The table below lists lattice parameter a and band gap for 8 crystals of space group P3m1 that contain chlorine, calculated with PBEsol in Quantum ESPRESSO 7.5. Unlike the other columns, mean atomic mass follows from the formula and was not calculated.

| crystal | a (Å) | mean atomic mass (u) | band gap (eV) |
|---|---|---|---|
| Ca2PCl | 4.210 | 36.65 | 1.86 |
| Ca2SbCl | 4.572 | 59.34 | 1.35 |
| Ni2PCl | 3.103 | 45.95 | 0.00 |
| Cu4BrCl3 | 3.769 | 55.05 | 0.52 |
| Cd2PCl | 4.289 | 72.81 | 0.00 |
| Ca2AsCl | 4.309 | 47.63 | 1.68 |
| Ag2ICl | 4.387 | 94.52 | 0.81 |
| Ca2BiCl | 4.643 | 81.15 | 0.94 |

In most cases, the crystal with the higher mean atomic mass also has the larger lattice parameter a. The tendency breaks for Ni2PCl and Ca2PCl. Although the mean atomic mass of Ni2PCl (45.95 u) is higher than that of Ca2PCl (36.65 u), the lattice parameter a of Ni2PCl (3.103 Å) is smaller than that of Ca2PCl (4.210 Å). For Ca2PCl 4.210 Å, Ca2AsCl 4.309 Å, Ca2SbCl 4.572 Å, Ca2BiCl 4.643 Å, where one element moves down its group, each step gives a larger value of lattice parameter a.